Here are effective electron mass and band gap for 6 crystals of two elements. The calculations used PBEsol and were carried out in Quantum ESPRESSO. The crystal structures were relaxed with PBE before these calculations. The column of mean atomic mass comes from the chemical formula alone.

| crystal | structure | mean atomic mass (u) | electron mass (mₑ) | band gap (eV) |
|---|---|---|---|---|
| TiO2 | Fd-3m | 27 | 0.9 | 3.2 |
| SiO2 | P6_222 | 20 | 0.5 | 5.5 |
| In2O3 | R-3c | 56 | 0.1 | 0.9 |
| CdF2 | Pbcn | 50 | 0.4 | 2.8 |
| ZrO2 | P2_1/c | 41 | 1.6 | 3.6 |
| WO3 | Cmcm | 58 | 0.4 | 1.5 |

A larger effective electron mass tends to go with a larger band gap. TiO2 and SiO2 run against this tendency. The effective electron mass of TiO2 is larger, at 0.9 mₑ against 0.5 mₑ. Yet its band gap is smaller, at 3.2 eV against 5.5 eV. The effective electron mass ranges from 0.1 mₑ for In2O3 to 1.6 mₑ for ZrO2.